For 8 films that contain selenium, the mean nearest-neighbour distance and density of states near the Fermi level were calculated at the PBE level in Quantum ESPRESSO 7.5. The results are tabulated below.

| crystal | crystal structure | film | mean nearest-neighbour distance (Å) | DOS within 0.2 eV of the Fermi level (states/eV per atom) |
|---|---|---|---|---|
| Sc3Se2S(110) | – | 12 Å, S at the surface | 2.62 | 0.6 |
| Ti3Nb3Se2O10(100) | – | 10 Å, Se at the surface | 2.04 | 0.5 |
| Ni2SeS(11-20) | P-6m2 | 7.1 Å | 2.25 | 1.0 |
| RhSe2(001) | Pa-3 | 6.1 Å | 2.49 | 1.0 |
| Na2SeO(110) | P4/mmm | 4.1 Å | 2.42 | 1.0 |
| Cr3Se4(110) | C2/m | 7.0 Å | 2.46 | 0.4 |
| Pt3Te2Se4(100) | C2/m | 13.4 Å | 2.54 | 0.4 |
| Si4SeO7(110) | – | 12 Å, Se at the surface | 1.66 | 0.1 |

Sorting the entries by density of states near the Fermi level did not bring any order into the mean nearest-neighbour distance.